# Crystals of space group Fd-3m: maximum atomic spin moment, volume per atom and formation energy

Each row gives maximum atomic spin moment, volume per atom and formation energy for one of 14 crystals of space group Fd-3m. The numbers were calculated with PBE, using VASP.

| crystal | max. spin moment of an atom (μB) | volume per atom (Å³) | formation energy (eV/atom) |
|---|---|---|---|
| Cr3Ru3B | 0.00 | 12.4 | 0.28 |
| Mn8Pd4B | 3.81 | 15.7 | 0.26 |
| Ni7Au6Ge2 | 0.00 | 14.6 | 0.02 |
| Co4Ni2W6C | 0.00 | 12.4 | -0.06 |
| V3AlCo2 | 0.28 | 12.8 | -0.13 |
| Zr3Fe3B | 2.25 | 15.9 | -0.22 |
| Zn3Ni2Ge | 0.00 | 13.5 | -0.23 |
| Nb4Fe2C | 1.74 | 14.5 | -0.23 |
| V3Co3C | 0.00 | 10.9 | -0.25 |
| V4Fe2C | 0.00 | 11.4 | -0.26 |
| Ta4Fe2C | 1.30 | 14.2 | -0.36 |
| Nb3Co2Si | 0.03 | 14.6 | -0.38 |
| Nb3Al2FeC | 0.00 | 14.1 | -0.50 |
| Zr3Al2FeC | 1.29 | 16.0 | -0.59 |

Zr3Al2FeC has the largest volume per atom here (16.0 Å³). V3Co3C has the smallest (10.9 Å³). On the whole, the maximum atomic spin moment is larger in crystals whose volume per atom is larger. The tendency does not hold for Ni7Au6Ge2 compared with V3AlCo2. Ni7Au6Ge2 has the larger volume per atom, 14.6 Å³ against 12.8 Å³. Its maximum atomic spin moment of 0.00 μB is still smaller than the 0.28 μB of V3AlCo2. One element moves down its group in V4Fe2C 11.4 Å³, Nb4Fe2C 14.5 Å³, Ta4Fe2C 14.2 Å³. The volume per atom does not follow this in a single direction. Mn8Pd4B and Zr3Fe3B have nearly the same volume per atom, 15.7 Å³ and 15.9 Å³. Their maximum atomic spin moment differs clearly: 3.81 μB against 2.25 μB. With PBE, calculated volumes are usually slightly above measured ones. The densities are correspondingly slightly low. These results say nothing about whether each crystal can actually be made. Some are known only from calculations.